The table lists the calculated density, formation energy and volume per atom of 10 crystals that contain selenium, obtained at the PBE level with SIESTA 5.4.2.

| crystal | density (g/cm³) | formation energy (eV/atom) | volume per atom (Å³) |
|---|---|---|---|
| CdHgTeSe (Pmm2) | 6.64 | -0.36 | 32.481 |
| Cd2TeSe (R3m) | 5.41 | -0.50 | 33.105 |
| Rb2HfCdSe4 (P-6m2) | 4.49 | -0.89 | 35.964 |
| ZnHgSeS (P3m1) | 6.28 | -0.57 | 24.930 |
| Zr3HfSe8 (I-42m) | 6.07 | -1.12 | 24.731 |
| Mg4CuSe5 (I4/mmm) | 4.48 | -1.00 | 20.600 |
| Sn3TeSeS (Cm) | 5.48 | -0.40 | 30.058 |
| Cd3Hg3Se2S4 (P3m1) | 6.25 | -0.54 | 27.145 |
| AlInSe3 (R3c) | 5.24 | -0.66 | 24.002 |
| CoPd3Te2Se2 (P3m1) | 8.27 | -0.17 | 19.864 |

Broadly, the crystals with the higher densities were also those with the higher formation energies. One exception was ZnHgSeS compared with Sn3TeSeS. Its density was higher, at 6.28 g/cm³ versus 5.48 g/cm³, but its formation energy, at -0.57 eV/atom, was lower than the -0.40 eV/atom of Sn3TeSeS.